**Crystals of space group Cm with their computed band gap and formation energy**

Listed are 14 crystals of space group Cm together with their band gap and formation energy. The numbers come from calculations with r2SCAN+D3(BJ), run in VASP 6.6.1. Unlike the other columns, the mean atomic mass comes from the formula alone and needs no calculation. Calculations of this kind do not tell whether all of these crystals can be made, and some of them exist only on paper.

| crystal | band gap (eV) | formation energy (eV/atom) | mean atomic mass (u) |
|---|---|---|---|
| Sb4As2Te3Se | 0.0 | -0.078 | 109.87 |
| BiSb5Te7Se2 | 0.3 | -0.178 | 124.59 |
| GeSnBi4Te8 | 0.3 | -0.222 | 146.29 |
| BiSb3Te4Se2 | 0.3 | -0.236 | 124.26 |
| Sb4TeSe5 | 0.3 | -0.256 | 100.95 |
| Bi3SbS8 | 1.4 | -0.399 | 83.77 |
| Bi4TeSe5 | 0.5 | -0.411 | 135.84 |
| Ga3InTe2SeS | 0.7 | -0.491 | 86.28 |
| GaAlP2 | 2.0 | -0.612 | 39.66 |
| GaIn3Se3S | 1.0 | -0.665 | 85.39 |
| TiVW2Te3S5 | 0.0 | -0.760 | 84.13 |
| NbSnSeS3 | 0.0 | -0.801 | 64.46 |
| NbW3SeS7 | 0.0 | -1.006 | 78.98 |
| NbW2S6 | 0.0 | -1.077 | 72.55 |

There is a general tendency for a higher formation energy to go with a higher mean atomic mass. Do not expect it to hold for every pair. There are exceptions, Sb4As2Te3Se among them. Its formation energy (-0.078 eV/atom) is higher than that of Bi4TeSe5 (-0.411 eV/atom), while its mean atomic mass (109.87 u) is lower than that of Bi4TeSe5 (135.84 u). Averaged over the 3 crystals that contain niobium, the formation energy is -0.961 eV/atom, compared with -0.392 eV/atom for the rest. The formation energy spans a range from -1.077 eV/atom for NbW2S6 up to -0.078 eV/atom for Sb4As2Te3Se, which mark the lowest and highest values in the set.